Minimum direct gaps of crystals that contain chlorine

For 8 crystals that contain chlorine I calculated the minimum direct gaps with HSE06 in VASP. The results are in the table that follows. Structural relaxation was done separately, with rev-vdW-DF2, before the calculations reported here. The mean atomic mass in the table is not a calculated result. It follows directly from the chemical formula.

| crystal | structure | minimum direct gap (eV) | mean atomic mass (u) |
|---|---|---|---|
| In2SbCl | P-6m2 | 0.874 | 97 |
| AgBiNCl | R3m | 2.088 | 92 |
| SnPbCl4 | C2/m | 3.666 | 78 |
| CaPbCl4 | P4/nmm | 4.526 | 65 |
| CuSn2SbCl8 | P4mm | 1.274 | 59 |
| CoIrCl6 | C2 | 2.426 | 58 |
| CdSiCl6 | R3 | 5.117 | 44 |
| MgCl2 | R-3m | 6.909 | 32 |

Crystals with a larger minimum direct gap tend to have a lower mean atomic mass, though not in every case. One exception is SnPbCl4: its minimum direct gap is larger than that of CuSn2SbCl8 (3.666 eV against 1.274 eV), yet its mean atomic mass is higher (78 u against 59 u).

The same happens with CaPbCl4 and CoIrCl6. Although CaPbCl4 has the larger minimum direct gap (4.526 eV versus 2.426 eV), its mean atomic mass is higher: 65 u against 58 u for CoIrCl6. Of all entries, MgCl2 shows the largest minimum direct gap (6.909 eV), while In2SbCl shows the smallest minimum direct gap (0.874 eV).